### Isotopically pure lattice thermal conductivity at 300 K, density and volume per atom for a set of crystals that contain selenium

This section reports isotopically pure lattice thermal conductivity at 300 K, density and volume per atom of 10 crystals that contain selenium, computed with PET-OMAD-S in UPET 0.3.1.

\begin{tabular}{lrrrr}
\hline
crystal & structure & lattice thermal conductivity at 300 K, single isotopes (W/(m K)) & density (g/cm³) & volume per atom (Å³) \\
\hline
CdAg2SnSe4 & I-42m & 1 & 5.83 & 27.2 \\
Cd2HgSeS2 & Imm2 & 2 & 6.05 & 26.0 \\
RbLaSe2 & R-3m & 2 & 4.78 & 33.2 \\
BeCd2Se3 & P3m1 & 3 & 5.38 & 24.2 \\
MgSe2 & Pa-3 & 6 & 4.57 & 22.1 \\
InCuSe2 & P-4m2 & 6 & 5.79 & 24.1 \\
Cd5Se4S & R3m & 6 & 5.51 & 27.4 \\
Li2Se & antifluorite & 10 & 2.93 & 17.5 \\
ZnBeSe2 & R3m & 25 & 4.92 & 19.6 \\
MgBeSe2 & P-4m2 & 26 & 3.75 & 21.2 \\
\hline
\end{tabular}

- At the upper end of the isotopically pure lattice thermal conductivity at 300 K range is MgBeSe2 with 26 W/(m K). At the lower end is CdAg2SnSe4 with 1 W/(m K).
- There is a tendency for the isotopically pure lattice thermal conductivity at 300 K to be lower in crystals whose volume per atom is larger, with some exceptions.
- Cd5Se4S and Cd2HgSeS2 do not follow this tendency. Cd5Se4S has the larger volume per atom (27.4 Å³ against 26.0 Å³), but its isotopically pure lattice thermal conductivity at 300 K (6 W/(m K)) is higher than that of Cd2HgSeS2 (2 W/(m K)).
- Another case: with volume per atom values of 21.2 Å³ for MgBeSe2 and 17.5 Å³ for Li2Se, MgBeSe2 has the larger volume per atom, while its isotopically pure lattice thermal conductivity at 300 K of 26 W/(m K) is higher than the value of 10 W/(m K) found for Li2Se.
- The 3 crystals that contain beryllium have a mean isotopically pure lattice thermal conductivity at 300 K of 18 W/(m K). For the others the mean is 5 W/(m K).